For 7 films with (110) faces that contain niobium I calculated the work function, mean nearest-neighbour distance and density of states near the Fermi level with PBE, running the calculations in CP2K 2026.2. The table lists the results.

```
crystal       crystal structure                    film  work function (eV)  mean nearest-neighbour distance (Å)  DOS within 0.2 eV of the Fermi level (states/eV per atom)
NbRuO2(110)                   –  8 Å, Ru at the surface                 4.9                                2.025                                                       0.70
TaNbMo2(110)            Heusler                   6.8 Å                 4.6                                2.758                                                       1.17
Nb(110)                     bcc                   4.7 Å                 4.5                                2.695                                                       1.38
NbWO2(110)                    –   8 Å, W at the surface                 4.4                                2.082                                                       0.49
NbC(110)            zinc blende                   6.8 Å                 3.9                                2.033                                                       0.33
TaNbC2(110)              P4/mmm                  11.1 Å                 3.7                                2.176                                                       0.35
Nb3Mo4(110)                C2/m                   9.2 Å                 3.4                                2.629                                                       1.00
```

In this table TaNbMo2(110) reaches the largest mean nearest-neighbour distance, 2.758 Å, while NbRuO2(110) has the smallest mean nearest-neighbour distance, 2.025 Å. On the whole, a larger mean nearest-neighbour distance goes with a higher density of states near the Fermi level in this table. TaNbC2(110) has a larger mean nearest-neighbour distance than NbRuO2(110) (2.176 Å against 2.025 Å), yet its density of states near the Fermi level is lower (0.35 states/eV per atom against 0.70 states/eV per atom).